## Longitudinal speed of sound and Young's modulus of crystals that contain magnesium

Here are the longitudinal speed of sound and Young's modulus of 12 crystals that contain magnesium, as obtained from MACE-MPA-0 calculations with MACE 0.3.16.

| crystal | longitudinal speed of sound (km/s) | Young's modulus (GPa) |
|---|---|---|
| MgZn6CdO8 (Cm) | 5.6 | 94.78 |
| Mg2CdHgTe3S (Pmm2) | 3.4 | 37.09 |
| Mg2Zn3O5 (R3m) | 6.5 | 118.78 |
| Mg8ZnCdO10 (C2/m) | 7.9 | 228.53 |
| Mg4SnO5 (R-3m) | 6.8 | 146.63 |
| MgMoPb2O6 (C2/m) | 5.0 | 142.34 |
| CaMgAl4O8 (F-43m) | 8.6 | 168.49 |
| Mg4HfSiO8 (F-43m) | 7.1 | 178.55 |
| Ca2MgS3 (Immm) | 6.6 | 98.27 |
| Mg6ZnS7 (R-3m) | 6.6 | 108.62 |
| Mg2ZnHgTe2S2 (Fmm2) | 3.7 | 42.25 |
| Mg2ZnCdAgAu (P-6m2) | 3.4 | 50.41 |

There is a tendency for the longitudinal speed of sound to be higher where the Young's modulus is higher. An exception to this is MgMoPb2O6 compared with Ca2MgS3. Its Young's modulus is higher (142.34 GPa against 98.27 GPa), and still its longitudinal speed of sound (5.0 km/s) is lower than that of Ca2MgS3 (6.6 km/s). Split the table into the 7 crystals that contain oxygen and the others: the mean longitudinal speed of sound is 6.8 km/s for the first group and 4.7 km/s for the second.